# Data set of crystals that contain scandium with band gaps

With PBEsol in SIESTA 5.4.2, the band gaps were calculated for 14 crystals that contain scandium. The table collects the results. These calculations start from structures that had already been relaxed with HSE06. The mean atomic mass is not a result of the calculations. It follows directly from the chemical formula.

```
crystal,mean atomic mass (u),band gap (eV)
BaSrScBiO6 (R3),57,2.034
BaSrScSbO6 (R3),49,3.598
Sc2Ge2O7 (C2/m),32,4.372
Ba2ScTaO6 (Fm-3m),60,2.998
Sc5GaN6 (C2/m),32,0.351
Ca2ScRuO6 (C2/m),32,0.000
ScNbO4 (I4_1/a),34,3.359
Sr2ScRuO6 (C2/m),42,0.000
ScB3N4 (P-43m),17,2.808
ScTaPb2O6 (I4/m),74,2.303
ScTaPb2O6 (Fm-3m),74,2.512
ScTaPb2O6 (P2_1/c),74,2.489
ScAgSeS (R3m),66,1.079
Sc2In2P3F3 (C2),47,0.445
```

As far as this table goes, band gap does not follow mean atomic mass in any clear way.